**Crystals of space group Pmc2_1 that contain tin and their calculated minimum optical phonon frequency, lattice parameter b, mean nearest-neighbour distance and maximum zone-centre phonon frequency without LO shift**

Using SevenNet 0.13.0 with SevenNet-l3i5, we computed the minimum optical phonon frequency, lattice parameter b, mean nearest-neighbour distance and maximum zone-centre phonon frequency without LO shift of 6 crystals of space group Pmc2_1 that contain tin, and the table reports the results.

```json
[
  {"crystal": "InAuSnO4", "min. optical phonon at Γ (cm⁻¹)": -107, "b (Å)": 5.9177, "mean nearest-neighbour distance (Å)": 2.11, "max. phonon at Γ, no LO shift (cm⁻¹)": 592.18},
  {"crystal": "InCuSnO4", "min. optical phonon at Γ (cm⁻¹)": -82, "b (Å)": 5.4122, "mean nearest-neighbour distance (Å)": 2.04, "max. phonon at Γ, no LO shift (cm⁻¹)": 603.72},
  {"crystal": "InAgSnO4", "min. optical phonon at Γ (cm⁻¹)": -52, "b (Å)": 5.8487, "mean nearest-neighbour distance (Å)": 2.12, "max. phonon at Γ, no LO shift (cm⁻¹)": 598.78},
  {"crystal": "LiInSnO4", "min. optical phonon at Γ (cm⁻¹)": 54, "b (Å)": 5.2160, "mean nearest-neighbour distance (Å)": 2.03, "max. phonon at Γ, no LO shift (cm⁻¹)": 649.20},
  {"crystal": "NiPdSn2", "min. optical phonon at Γ (cm⁻¹)": 54, "b (Å)": 6.3222, "mean nearest-neighbour distance (Å)": 2.62, "max. phonon at Γ, no LO shift (cm⁻¹)": 201.36},
  {"crystal": "NaInSnO4", "min. optical phonon at Γ (cm⁻¹)": 65, "b (Å)": 5.6182, "mean nearest-neighbour distance (Å)": 2.14, "max. phonon at Γ, no LO shift (cm⁻¹)": 597.29}
]
```

The lattice parameter b ranges from 5.2160 Å for LiInSnO4 to 6.3222 Å for NiPdSn2. The lattice parameter b and the maximum zone-centre phonon frequency without LO shift broadly move in opposite directions: a larger lattice parameter b usually goes with a lower maximum zone-centre phonon frequency without LO shift. An example that departs from the trend is InAgSnO4. Its lattice parameter b of 5.8487 Å lies above the 5.6182 Å of NaInSnO4, yet its maximum zone-centre phonon frequency without LO shift is higher: 598.78 cm⁻¹ against 597.29 cm⁻¹. Where a phonon frequency in the table is negative, it should be read as an imaginary frequency. This means that the structure is not stable in the form considered. Whether each of these crystals can actually be made is not shown by such calculations. Some of them are known only on paper.